Computed density of states near the Fermi level and change in volume per atom for point defects in crystals that contain niobium

Computed with PBE (unnamed code): density of states near the Fermi level and change in volume per atom for 9 point defects in crystals that contain niobium.

| crystal | crystal structure | defect | DOS within 0.4 eV of the Fermi level (states/eV per atom) | change in volume (%) |
|---|---|---|---|---|
| TaNbN2 | Imm2 | 25% B | 0.556 | 3.9 |
| TiNb3N4 | Imm2 | 25% C | 0.529 | 1.6 |
| NbVN2 | Pmm2 | Ta-doped, cell of 32 atoms | 0.176 | 1.5 |
| Nb6AlSiC4 | P-6m2 | Zn-doped, cell of 48 atoms | 0.374 | 0.0 |
| Hf2Nb3WN6 | P3m1 | 16.7% Ta | 0.316 | 0.0 |
| ScNb2VB4 | Amm2 | Cr-doped, cell of 32 atoms | 0.455 | −0.5 |
| NbPb2 | P6_222 | 16.7% Mo | 0.653 | −0.7 |
| Hf5NbCN5 | P3m1 | Ti-doped, cell of 36 atoms | 0.313 | −0.8 |
| ScNbB2 | Pmn2_1 | C-doped, cell of 32 atoms | 0.538 | −0.8 |

Averaged over the 5 crystals that contain nitrogen, the change in volume per atom is 1.2 %, against −0.5 % for the rest. There is no clear relation between the change in volume per atom and the density of states near the Fermi level in this table.